### Calculated maximum gap near the Fermi level, change in volume per atom and distance to the site's neighbours for point defects in crystals that contain aluminium

Calculations with PBE in VASP gave the maximum gap near the Fermi level, change in volume per atom and distance to the site's neighbours of 10 point defects in crystals that contain aluminium, which are collected in the table.

```
crystal      crystal structure                                             defect  max. gap near the Fermi level (eV)  change in volume (%)  mean distance to neighbours (Å)
Al5GaAs6                  Pmm2                                           4.17% Se                               1.308                  0.47                           2.5891
Al5Sb2As3                   C2                         Se-doped, cell of 30 atoms                               1.268                 -1.28                           2.6086
Al2InN3                     Cm                         Co-doped, cell of 36 atoms                               0.659                  0.38                           1.9867
Al3Ga3As4P2                 Cm                                           11.1% Hg                               0.679                  1.16                           2.6159
AlNi2SbO6                   R3                         Sn-doped, cell of 40 atoms                               0.352                  3.68                           2.0984
GaAlAs2                   P3m1                          C-doped, cell of 36 atoms                               0.746                 -3.73                           2.0192
AlGa3As2P2                  Pm  16.7% Si, +1.6% biaxial strain in the (001) plane                               0.804                 -1.04                           2.3496
LiAlO2                P4_12_12                         Mg-doped, cell of 32 atoms                               4.176                  2.93                           2.0241
Sc2AlN3                   C2/m                                            8.33% O                               0.693                  1.24                           2.3153
Al3In2N5                  R-3m                         Sc-doped, cell of 40 atoms                               2.157                 -0.71                           2.2599
```

Of all entries, Al3Ga3As4P2 with 11.1% Hg has the largest distance to the site's neighbours (2.6159 Å) and Co-doped Al2InN3 the smallest (1.9867 Å). Within this set, the distance to the site's neighbours gives no clear indication of the maximum gap near the Fermi level. The 5 crystals that contain arsenic have a mean distance to the site's neighbours of 2.4365 Å. The others have a mean of 2.1369 Å.